The table below holds distance to the site's neighbours and change in volume per atom for 13 point defects in crystals that contain oxygen. All values were calculated with PBE using GPAW 26.7.0.

```
crystal    crystal structure                                              defect  mean distance to neighbours (Å)  change in volume (%)
W3MoO12                 Amm2                           N-doped, cell of 32 atoms                           1.7084                   0.2
CaV2O6                  C2/m                                            16.7% Mo                           1.8834                   1.9
WO3                   P4/nmm                                              25% Nb                           1.9401                   1.7
TiRuO4                  Cmmm                                             12.5% N                           1.9466                   3.2
AlAgO2                  R-3m                          Cu-doped, cell of 28 atoms                           1.9659                  −1.4
Al3InO6                   R3                          Zn-doped, cell of 40 atoms                           2.0849                   1.6
SiGe3O8                 Cmmm                          Bi-doped, cell of 24 atoms                           2.1422                   7.9
Ba2ZrSnO6             P4/mmm                          In-doped, cell of 40 atoms                           2.1715                   1.2
Zn5CdO6                 P3m1                           Y-doped, cell of 36 atoms                           2.1778                   2.7
RbScO2              P6_3/mmc  12.5% Ca, −4.5% biaxial strain in the (0001) plane                           2.2594                   0.7
NaFeO2                  C2/m                          Ag-doped, cell of 32 atoms                           2.4528                   1.3
Ba2TiNbO6             P4/mmm                                            8.33% Cl                           2.4643                   6.1
Ca3SiO                  Imma                                            8.33% In                           2.6976                   0.6
```

- Bi-doped SiGe3O8 has the largest change in volume per atom in the table, 7.9 %. Cu-doped AlAgO2 has the smallest, −1.4 %.
- Checked distance to the site's neighbours against change in volume per atom: no clear connection in these data.
- Distance to the site's neighbours is almost the same for Bi-doped SiGe3O8 and In-doped Ba2ZrSnO6, 2.1422 Å and 2.1715 Å. Change in volume per atom differs clearly: 7.9 % and 1.2 %.